Using PBE+rVV10L in VASP, we calculated the mean nearest-neighbour distance and formation energy of 14 crystals that contain nitrogen, and the results are listed below. Unlike the other columns, the mean atomic mass comes straight from the formula rather than from the calculations.

```
crystal             mean nearest-neighbour distance (Å)  formation energy (eV/atom)  mean atomic mass (u)
Si5GeN8 (I-4)                                    1.7558                     -0.9166                 23.22
AlBAsN (R3m)                                     1.8003                     -0.5779                 31.68
Sc4AlInN6 (Cmmm)                                 2.1761                     -1.4258                 33.81
Ge2N2O (Cmc2_1)                                  1.8032                     -0.5955                 37.85
AlGa2SbN4 (P-42m)                                1.9893                     -0.2273                 43.03
NbN (NiAs type)                                  2.2245                     -1.1426                 53.46
NbN (zinc blende)                                2.0704                     -0.7167                 53.46
NbN (rock salt)                                  2.2045                     -0.9761                 53.46
Y3InN4 (Pm-3m)                                   2.4273                     -1.2982                 54.70
InN (rock salt)                                  2.3457                      0.1967                 64.41
HfMo2N3 (P-3m1)                                  2.1829                     -0.7527                 68.74
HfRu2N3 (P-3m1)                                  2.1580                     -0.2670                 70.44
Ta4Nb2C3N3 (P-62m)                               2.2418                     -0.7835                 82.31
Ta4Ru2C3N3 (P-62m)                               2.2016                     -0.4347                 83.67
```

Of all entries, Y3InN4 has the largest mean nearest-neighbour distance at 2.4273 Å, and Si5GeN8 has the smallest mean nearest-neighbour distance at 1.7558 Å. Crystals with a larger mean nearest-neighbour distance tend to have a higher mean atomic mass as well, though there are exceptions. Exceptions exist. For NbN (NiAs type), the mean nearest-neighbour distance is 2.2245 Å and the mean atomic mass 53.46 u, for HfRu2N3 they are 2.1580 Å and 70.44 u, so the mean nearest-neighbour distance of NbN (NiAs type) is larger while its mean atomic mass is lower. The mean nearest-neighbour distance of Sc4AlInN6 is 2.1761 Å, almost the same as the 2.1829 Å of HfMo2N3. Their mean atomic mass values are clearly apart, though, at 33.81 u and 68.74 u.